We calculated the densities of states near the Fermi level of 18 crystals that contain bismuth with PBE, using FLEUR MaX-R8.1, and list them in the following table. All calculations used structures relaxed beforehand with r2SCAN. Mean atomic masses follow directly from the formulas and are not calculation results.

| crystal | DOS within 0.2 eV of the Fermi level (states/eV per atom) | mean atomic mass (u) |
|---|---|---|
| Ca4SnBi (P4mm) | 0.75 | 81 |
| Ca4AlBi (P4mm) | 0.73 | 66 |
| GaInBi2 (P4/mmm) | 0.52 | 151 |
| BaPd2Bi2 (P4/mmm) | 0.49 | 154 |
| Ag2AuBi2 (Cmce) | 0.45 | 166 |
| Cd3Bi2 (Pn-3m) | 0.42 | 151 |
| Au3Bi (Pmmn) | 0.41 | 200 |
| Zr2AlRh4Bi (R-3m) | 0.41 | 104 |
| InCu2Au2Bi (I4mm) | 0.34 | 141 |
| InCu3AgBi (P-6m2) | 0.32 | 104 |
| InCu4Bi (P-6m2) | 0.32 | 96 |
| Zn3Bi (I4/mmm) | 0.31 | 101 |
| AuBiTeSe (R3m) | 0.31 | 153 |
| Zn2BiBr (R-3m) | 0.30 | 105 |
| InCu3AuBi (P-6m2) | 0.30 | 119 |
| In2BiP (R3m) | 0.15 | 117 |
| Ga2InBi2As (Cm) | 0.09 | 125 |
| LuPtBi (half-Heusler) | 0.07 | 193 |

The values of mean atomic mass scatter without a clear dependence on density of states near the Fermi level. LuPtBi sits at the bottom of the density of states near the Fermi level range with 0.07 states/eV per atom, and Ca4SnBi at the top with 0.75 states/eV per atom.